**Change in volume per atom and substitution energy for a set of point defects in crystals that contain tin**

The table lists the change in volume per atom and substitution energy of 10 point defects in crystals that contain tin, calculated with PBE in the unnamed plane-wave code.

```
crystal,crystal structure,defect,change in volume (%),substitution energy (eV)
SnGeSiC,R3m,"P-doped, cell of 28 atoms",3.9,-0.99
ZnSnAs2,P-4m2,"In-doped, cell of 32 atoms",2.4,0.37
SiGeSnN4,P2_1/m,"Ce-doped, cell of 28 atoms",2.2,-2.65
Si3SnO8,Immm,"Al-doped, cell of 48 atoms",1.2,0.40
TiMn2SnO6,R3,"In-doped, cell of 40 atoms",0.8,4.52
Si4Ge5Sn,I-4m2,"Al-doped, cell of 30 atoms",0.7,0.08
Si7Ge6Sn,R3m,"P-doped, cell of 42 atoms",0.1,0.45
SnSiO4,Cmmm,"Nb-doped, cell of 24 atoms",-0.2,-2.38
Sn4TeSe2S5,Cm,"P-doped, cell of 24 atoms",-2.0,1.62
SiSn,Pmma,"S-doped, cell of 32 atoms",-2.2,-0.79
```

The highest substitution energy in the table belongs to In-doped TiMn2SnO6 (4.52 eV), the lowest to Ce-doped SiGeSnN4 (-2.65 eV). Knowing the change in volume per atom of a crystal in this table says little about its substitution energy. The 7 crystals that contain silicon have a mean substitution energy of -0.84 eV, compared with 2.17 eV for the others.

The defects are neutral, and their energies are for atoms exchanged with the pure elements.